### Films that contain oxygen and their computed mean nearest-neighbour distance and surface energy

Here we have 10 films that contain oxygen. Their mean nearest-neighbour distance and surface energy were computed with PET-OMat-S, using UPET 0.3.1.

```
crystal        crystal structure    film  mean nearest-neighbour distance (Å)  surface energy (J/m²)
MoO2(001)               P4_2/mnm   4.8 Å                                 1.88                    2.0
MgTa2O6(001)            P4_2/mnm  13.8 Å                                 1.94                    1.9
GeSnO4(010)               Pmn2_1   9.3 Å                                 1.94                    1.0
MgZnO2(001)             I4_1/amd   8.5 Å                                 2.13                    0.7
Nb2O5(100)                  Pmmn   9.5 Å                                 1.88                    0.7
Mg3Cd2O5(010)               Immm   4.4 Å                                 2.17                    0.6
Sr2VO4(001)               I4/mmm  18.9 Å                                 2.12                    0.6
LiO2(001)                   Pnnm   5.3 Å                                 1.55                    0.3
MoPbO4(001)               I4_1/a   6.0 Å                                 1.90                    0.2
KBrO3(11-20)                 R3m   9.1 Å                                 1.91                    0.1
```

There is no obvious pattern linking the mean nearest-neighbour distance to the surface energy in these results.